**Calculated densities of states near the Fermi level of crystals of three elements**

For 7 crystals of three elements, the table gives the densities of states near the Fermi level as calculated with r2SCAN. The calculations were run in the unnamed code. The calculations start from structures that were relaxed earlier with PBE. Unlike the other columns, the mean atomic mass needs no calculation, since it is fixed by the formula alone.

| crystal | DOS within 0.2 eV of the Fermi level (states/eV per atom) | mean atomic mass (u) |
|---|---|---|
| NbReSi (P-62m) | 0.6 | 102 |
| In3AuSn4 (C2/m) | 0.4 | 127 |
| Pd8PI (P-4) | 0.5 | 101 |
| Cs2MoCl6 (Fm-3m) | 0.8 | 64 |
| NiPtSi2 (Pmc2_1) | 0.2 | 77 |
| TiNb3N4 (Imm2) | 0.4 | 48 |
| Cr3Fe3Ge2 (P-6m2) | 0.6 | 59 |

In this table, the mean atomic mass and the density of states near the Fermi level show no clear relation to each other. Of the crystals in the table, Cs2MoCl6 has the highest density of states near the Fermi level, at 0.8 states/eV per atom, and NiPtSi2 has the lowest, at 0.2 states/eV per atom.